Using PBE as implemented in CP2K, we computed the effective electron mass and elastic constant C13 of 6 crystals of space group P-3m1 that contain oxygen. The table below summarizes these values.

```
crystal    electron mass (mₑ)  C13 (GPa)
LuGa2InO6                0.25      126.7
ScGa2InO6                0.28      124.5
Lu2O3                    0.40      100.1
ScGaCu2O4                0.46       94.5
ScInCu2O4                0.48       94.2
La2O3                    0.95       77.7
```

The values of the effective electron mass span from 0.25 mₑ, found for LuGa2InO6, to 0.95 mₑ, found for La2O3. The elastic constant C13 and the effective electron mass rank these crystals in exactly opposite order, with no crystal out of place. Of the entries, 3 crystals contain gallium, and their mean effective electron mass is 0.33 mₑ, whereas the remaining crystals average 0.61 mₑ.